Values of density of states near the Fermi level and elastic constant C11 calculated for crystals of two elements

The density of states near the Fermi level and elastic constant C11 reported here for 14 crystals of two elements are calculated values. They were obtained with the unnamed code, using r2SCAN.

```
crystal    structure  DOS within 0.2 eV of the Fermi level (states/eV per atom)  C11 (GPa)
NaIn2       P6_3/mmc                                                      0.319       73.9
SiSn            R-3m                                                      0.182       84.0
GeSn     zinc blende                                                      0.015       89.1
AlCu2         I4/mmm                                                      0.219      164.4
ZrSe       NiAs type                                                      0.378      171.0
Al3W2         I4/mmm                                                      0.429      201.9
TiZn2    cubic Laves                                                      0.425      219.9
Zn3Mo     Cu3Au type                                                      0.215      245.4
WGe2          P6_222                                                      0.244      317.5
NiW3      Cu3Au type                                                      0.722      328.9
TaPt3     Cu3Au type                                                      1.218      386.7
TiMo2         I4/mmm                                                      0.761      410.2
TaW7           Im-3m                                                      0.387      532.0
NiIr3         P4/mmm                                                      1.001      623.6
```

Where the density of states near the Fermi level is higher, the elastic constant C11 is mostly higher too. This trend is not followed by NaIn2 and Zn3Mo. For NaIn2, the density of states near the Fermi level is 0.319 states/eV per atom and the elastic constant C11 is 73.9 GPa, while for Zn3Mo they are 0.215 states/eV per atom and 245.4 GPa. Thus the density of states near the Fermi level of NaIn2 is higher, but its elastic constant C11 is lower. The highest density of states near the Fermi level in the table is found for TaPt3, at 1.218 states/eV per atom, and the lowest for GeSn, at 0.015 states/eV per atom.